All 11 crystals of space group R-3m in the table were calculated in UPET with PET-OMat-S, and the elastic constant C44, longitudinal speed of sound and volume per atom given are the resulting values. Whether all of these crystals can be made is not something these calculations show. Some of them have only ever been modelled.

| crystal | C44 (GPa) | longitudinal speed of sound (km/s) | volume per atom (Å³) |
|---|---|---|---|
| Zr2Hf2C3N | 170.68 | 6.83 | 12.612 |
| ZrNb3N4 | 159.64 | 7.01 | 11.301 |
| Co3Rh | 87.71 | 5.78 | 11.904 |
| Al4NiPtRu2 | 76.50 | 5.88 | 13.342 |
| Hf3Sn3N8 | 70.22 | 5.72 | 13.510 |
| Co3Cu | 67.66 | 5.62 | 11.093 |
| Hf2NiRuSi2 | 63.57 | 4.62 | 17.418 |
| V7Fe6 | 58.93 | 5.98 | 12.157 |
| LaMg2Co9 | 42.87 | 4.78 | 13.892 |
| NiSnTe2 | 34.28 | 3.48 | 24.319 |
| Na4PdPt | 8.02 | 2.77 | 27.021 |

The longitudinal speed of sound and the volume per atom run roughly against each other in this table, in that a higher longitudinal speed of sound usually comes with a smaller volume per atom. One exception is Zr2Hf2C3N against Co3Cu: Zr2Hf2C3N has the higher longitudinal speed of sound (6.83 km/s against 5.62 km/s), yet its volume per atom is larger, at 12.612 Å³ compared with 11.093 Å³. The volume per atom ranges from 11.093 Å³ for Co3Cu up to 27.021 Å³ for Na4PdPt.